The outward shift of the neighbours and maximum shift of a host atom of point defects in crystals that contain germanium

The table lists the outward shift of the neighbours and maximum shift of a host atom of 12 point defects in crystals that contain germanium, calculated with PET-OMAD-S in UPET.

| crystal | crystal structure | defect | mean outward shift of neighbours (Å) | max. shift of a host atom (Å) |
|---|---|---|---|---|
| W2Mo2Si7Ge | Pm | Ge-on-Mo antisite (site 2 of 2), cell of 24 atoms | 0.07 | 0.094 |
| ZnGeAs2 | R3m | As-on-Ge antisite, cell of 28 atoms | 0.05 | 0.086 |
| Si3Ge7 | R3m | Ge-on-Si antisite (site 3 of 3), cell of 30 atoms | 0.04 | 0.043 |
| SiGe4Sn | Imm2 | Ge-on-Si antisite, cell of 30 atoms | 0.04 | 0.041 |
| SiGe | P-6m2 | Si-on-Ge antisite (next to 3 Ge and 1 Si), cell of 32 atoms | −0.03 | 0.042 |
| Si3Ge | Cmcm | Si-on-Ge antisite, +2.4% biaxial strain in the (010) plane, cell of 32 atoms | −0.03 | 0.036 |
| SiGeSn2O8 | Immm | Ge-on-Sn antisite, cell of 24 atoms | −0.09 | 0.117 |
| GeSb2Te4 | R-3m | Te vacancy (next to 3 Sb and 3 Te), cell of 27 atoms | −0.11 | 0.444 |
| SiGe7 | Cm | Ge vacancy (site 6 of 7), cell of 31 atoms | −0.29 | 0.400 |
| Si3Ge13 | Cm | Si vacancy (site 3 of 3), cell of 31 atoms | −0.30 | 0.613 |
| Si4Ge2SnC3 | P3m1 | C-on-Ge antisite (site 1 of 2), cell of 30 atoms | −0.34 | 0.378 |
| SiGe3 | Cm | Ge vacancy (site 8 of 9), cell of 35 atoms | −0.41 | 0.489 |

There is a general trend in the table. When the maximum shift of a host atom is larger, the outward shift of the neighbours is in most cases smaller. The trend does not hold for the Ge-on-Mo antisite in W2Mo2Si7Ge and the Si-on-Ge antisite in Si3Ge. Although the Ge-on-Mo antisite in W2Mo2Si7Ge has the larger maximum shift of a host atom, 0.094 Å compared with 0.036 Å, its outward shift of the neighbours of 0.07 Å is larger than that of the Si-on-Ge antisite in Si3Ge, −0.03 Å. The maximum shift of a host atom ranges from 0.036 Å for the Si-on-Ge antisite in Si3Ge to 0.613 Å for the Si vacancy in Si3Ge13.